This table collects 8 crystals that contain oxygen together with their degree of spin polarisation near the Fermi level and mean nearest-neighbour distance. The values come from calculations with PBE, run in VASP 6.6.1.

| crystal | structure | degree of spin polarisation (%) | mean nearest-neighbour distance (Å) |
|---|---|---|---|
| YTiAl2O6 | P4/mmm | 100.0 | 1.986 |
| NaCoO2 | C2/m | 95.1 | 2.003 |
| HfRuPb2O6 | Fm-3m | 94.1 | 2.169 |
| Mg2ZnCuO4 | Amm2 | 92.8 | 1.958 |
| TiTaO4 | P-4m2 | 84.2 | 1.982 |
| InCoO3 | P6_3/mmc | 80.7 | 1.976 |
| MgCuO2 | Pmn2_1 | 62.1 | 1.966 |
| Fe3TeO6 | R3 | 37.0 | 2.008 |

If you compare the degree of spin polarisation near the Fermi level with the mean nearest-neighbour distance, no clear pattern shows up in this table.